In the table, 6 point defects in crystals that contain bismuth are listed together with their substitution energy, change in volume per atom, maximum gap near the Fermi level and distance to the site's neighbours, obtained from PBEsol calculations performed in VASP.

| crystal | crystal structure | defect | substitution energy (eV) | change in volume (%) | max. gap near the Fermi level (eV) | mean distance to neighbours (Å) |
|---|---|---|---|---|---|---|
| NbSi2BiO8 | I-4m2 | N-doped, cell of 36 atoms | 4.159 | -0.62 | 0.9 | 1.73 |
| Ba2TaBiO6 | R-3 | Pb-doped, cell of 40 atoms | 0.974 | -0.28 | 1.4 | 2.32 |
| ZnSnBi2O6 | R3 | As-doped, cell of 40 atoms | 0.605 | 0.69 | 3.0 | 2.30 |
| LiBiCl6 | R-3 | Na-doped, cell of 32 atoms | -0.009 | 2.64 | 4.2 | 2.79 |
| AlFeBi2O6 | R3 | Sc-doped, cell of 40 atoms | -6.113 | 1.21 | 0.8 | 2.09 |
| LiPb2BiO6 | R3 | Zr-doped, cell of 30 atoms | -7.508 | -1.17 | 1.0 | 2.11 |

The smallest distance to the site's neighbours was calculated for N-doped NbSi2BiO8, 1.73 Å, whereas Na-doped LiBiCl6 reaches the largest distance to the site's neighbours in the set, 2.79 Å. When the crystals are compared in pairs, the one with the larger distance to the site's neighbours usually also has the larger maximum gap near the Fermi level. This does not hold for Pb-doped Ba2TaBiO6 compared with As-doped ZnSnBi2O6. With a larger distance to the site's neighbours, 2.32 Å versus 2.30 Å, Pb-doped Ba2TaBiO6 nonetheless has a smaller maximum gap near the Fermi level, 1.4 eV versus 3.0 eV. Pb-doped Ba2TaBiO6 and As-doped ZnSnBi2O6 have nearly the same distance to the site's neighbours (2.32 Å and 2.30 Å) but clearly different maximum gaps near the Fermi level (1.4 eV and 3.0 eV).

The defect energies are for neutral defects, with atoms exchanged with the pure elements.